The following table contains the surface energy and mean nearest-neighbour distance of 7 films with (11-20) faces that contain ruthenium. None of the values are measured. They were obtained from calculations with PET-MAD-S 1.6 in UPET.

| crystal | crystal structure | film | surface energy (J/m²) | mean nearest-neighbour distance (Å) |
|---|---|---|---|---|
| CoNiRuGe6(11-20) | P3m1 | 4.1 Å | 1.1 | 2.371 |
| Ru2N(11-20) | R-3m | 5.5 Å | 1.3 | 1.883 |
| Al4CuRu(11-20) | R-3m | 4.1 Å | 1.5 | 2.430 |
| RuMo(11-20) | WC type | 9.6 Å | 2.8 | 2.618 |
| RhRu(11-20) | WC type | 5.4 Å | 3.1 | 2.543 |
| IrRu(11-20) | WC type | 5.4 Å | 3.4 | 2.560 |
| Ru(11-20) | hcp | 6.8 Å | 3.5 | 2.586 |

The surface energy ranges from 1.1 J/m² for CoNiRuGe6(11-20) to 3.5 J/m² for Ru(11-20). As a rule, though not without exceptions, the crystals whose mean nearest-neighbour distance is larger are also those whose surface energy is higher. The comparison of RuMo(11-20) with IrRu(11-20) runs against this pattern. Although RuMo(11-20) has a larger mean nearest-neighbour distance (2.618 Å versus 2.560 Å), its surface energy of 2.8 J/m² is lower than that of IrRu(11-20) (3.4 J/m²).